The following values of minimum direct gaps for 18 crystals that contain aluminium are calculated, not measured. The calculations used PBE as implemented in CP2K 2026.2. The geometries come from an earlier relaxation with PBEsol. The mean atomic mass is not a calculated result but follows directly from the formula.

| crystal | minimum direct gap (eV) | mean atomic mass (u) |
|---|---|---|
| Al2In3P5 (I-4m2) | 1.31 | 55.3 |
| AlIn3N4 (P3m1) | 0.34 | 53.4 |
| Al5Ga2As7 (C2) | 1.53 | 57.1 |
| TaNbAl2O8 (Imm2) | 2.29 | 38.0 |
| Sc2AlBN4 (Pm) | 0.44 | 23.0 |
| ScAlBi2O6 (C2/m) | 1.81 | 58.6 |
| LaScAlInO6 (I-4) | 1.98 | 42.2 |
| AlAuS3 (Cc) | 0.56 | 64.0 |
| Al3As2P (Cc) | 1.72 | 43.6 |
| ZnAl2Se4 (spinel) | 1.67 | 62.2 |
| Al3Ga2As3P2 (R3m) | 1.26 | 50.7 |
| Y3AlO6 (R3) | 4.77 | 39.0 |
| Al7InN8 (P3m1) | 1.49 | 26.0 |
| ScAl5N6 (P3m1) | 3.07 | 22.0 |
| YAlN2 (Pm) | 1.00 | 36.0 |
| AlInCu2O4 (C2/m) | 1.07 | 41.6 |
| Al2In3As5 (Imm2) | 0.46 | 77.3 |
| ScAlN2 (Pm) | 0.73 | 25.0 |

No clear trend links the minimum direct gap to the mean atomic mass among these crystals.